## Minimum direct gap and energy above the bulk of single layers

The table below lists the minimum direct gap and energy above the bulk of 18 single layers, calculated with PBE+D3(BJ) in VASP.

\begin{tabular}{lrr}
\hline
crystal & minimum direct gap (eV) & energy above the bulk (J/m²) \\
\hline
MoAsI & 0.432 & 1.008 \\
W3MoTeS7 & 1.713 & 0.538 \\
SbAsTeSe2 & 0.907 & 0.454 \\
Al2SbAs & 0.165 & 0.426 \\
ZrHfSe3S & 0.546 & 0.418 \\
Zr3TiSe8 & 0.544 & 0.417 \\
Ga3TlGe4Te4 & 0.425 & 0.371 \\
SiSeS & 1.418 & 0.370 \\
GeAsSe & 1.917 & 0.359 \\
AuAsP2Se7 & 0.789 & 0.338 \\
ZnPbTeSe & 1.253 & 0.330 \\
As2S3 & 2.201 & 0.324 \\
SnO2 & 3.175 & 0.314 \\
Al2TeSe & 1.916 & 0.287 \\
ZrV2H2O6 & 2.833 & 0.246 \\
Mg2ZnCl6 & 5.124 & 0.199 \\
CaCdBr4 & 3.451 & 0.195 \\
ZnCd2Cl6 & 4.035 & 0.194 \\
\hline
\end{tabular}

Energy above the bulk and minimum direct gap run roughly against each other: the crystals with a higher energy above the bulk mostly have a smaller minimum direct gap. Exceptions exist, such as W3MoTeS7 compared with Ga3TlGe4Te4. The energy above the bulk of W3MoTeS7 (0.538 J/m²) is higher than that of Ga3TlGe4Te4 (0.371 J/m²), but its minimum direct gap (1.713 eV) is larger than 0.425 eV.

Of the crystals listed, 3 contain zinc. Their mean minimum direct gap is 3.471 eV, against 1.495 eV for the remainder. Of all entries, Mg2ZnCl6 has the largest minimum direct gap, at 5.124 eV, while Al2SbAs has the smallest minimum direct gap, at 0.165 eV.